Calculated distance to the site's neighbours and substitution energy of nitrogen-doped crystals

The following table covers 17 nitrogen-doped crystals. Their distance to the site's neighbours and substitution energy are not measured values but results of r2SCAN calculations that I carried out with the unnamed code.

\begin{tabular}{lrrrr}
\hline
crystal & crystal structure & defect & mean distance to neighbours (Å) & substitution energy (eV) \\
\hline
Sc3InB & Pm-3m & N-doped, cell of 35 atoms & 2.2700 & -4.2 \\
Ti8C5 & R-3m & N-doped, cell of 26 atoms & 2.1463 & -2.1 \\
Zr5Al2C3 & R-3m & N-doped, cell of 30 atoms & 2.3101 & -1.9 \\
Al2CS & R3m & N-doped, −3.6\% biaxial strain in the (0001) plane, cell of 28 atoms & 1.9422 & -1.8 \\
Ti2O & CdI2 type & N-doped, cell of 27 atoms & 2.0957 & 1.5 \\
Ga3InP4 & Amm2 & N-doped, cell of 32 atoms & 2.0976 & 1.8 \\
BaRuO3 & R-3m & N-doped, cell of 30 atoms & 1.7858 & 2.3 \\
HfNb3O8 & Immm & N-doped, cell of 24 atoms & 2.0552 & 2.8 \\
In2CO & P3m1 & N-doped, cell of 36 atoms & 2.1868 & 2.8 \\
SrRu2O6 & P-31m & N-doped, cell of 27 atoms & 1.8023 & 2.9 \\
TiV3O8 & Cmmm & N-doped, cell of 24 atoms & 1.9466 & 3.2 \\
Ca2PtO4 & Pbam & N-doped, cell of 28 atoms & 1.9989 & 3.4 \\
HgS & zinc blende & N-doped, cell of 32 atoms & 2.1864 & 3.7 \\
MgCu2O3 & Pmmn & N-doped, cell of 48 atoms & 1.9758 & 3.8 \\
MgSb2O6 & P4\_2/mnm & N-doped, cell of 36 atoms & 2.0604 & 4.6 \\
Zr2HfTiO8 & P2 & N-doped, cell of 48 atoms & 2.0932 & 5.6 \\
HfO2 & Pbca & N-doped, cell of 48 atoms & 2.2124 & 5.6 \\
\hline
\end{tabular}

Sorting the crystals by distance to the site's neighbours does not bring their substitution energies into any recognizable pattern. Among these crystals, the distance to the site's neighbours reaches its maximum of 2.3101 Å for N-doped Zr5Al2C3 and its minimum of 1.7858 Å for N-doped BaRuO3.